### Mean nearest-neighbour distance, degree of spin polarisation near the Fermi level and density of states near the Fermi level for crystals of space group P4/mmm

For 8 crystals of space group P4/mmm, the mean nearest-neighbour distance, degree of spin polarisation near the Fermi level and density of states near the Fermi level were calculated in Quantum ESPRESSO 7.5 with PBEsol. The results are tabulated here. Unlike the other columns, the mean atomic mass follows directly from the formula.

| crystal | mean nearest-neighbour distance (Å) | degree of spin polarisation (%) | mean atomic mass (u) | DOS within 0.2 eV of the Fermi level (states/eV per atom) |
|---|---|---|---|---|
| MnIr | 2.5887 | 16 | 124 | 1.0 |
| Ca2FeNiO6 | 1.9851 | 35 | 29 | 0.5 |
| MnPd | 2.6671 | 37 | 81 | 0.5 |
| FePd3 | 2.6341 | 42 | 94 | 0.8 |
| V2FeRu | 2.4980 | 43 | 65 | 1.2 |
| VCdSeO2 | 2.1680 | 58 | 55 | 0.4 |
| Sr2CrCuO4 | 2.1094 | 65 | 44 | 0.4 |
| Co3Cu | 2.4382 | 72 | 60 | 1.1 |

In most cases, the mean nearest-neighbour distance is larger where the mean atomic mass is higher. Compare MnIr and MnPd: mean atomic mass 124 u against 81 u, mean nearest-neighbour distance 2.5887 Å against 2.6671 Å. Despite the higher mean atomic mass, MnIr has the smaller mean nearest-neighbour distance. Of all entries, MnPd shows the largest mean nearest-neighbour distance (2.6671 Å) and Ca2FeNiO6 the smallest mean nearest-neighbour distance (1.9851 Å).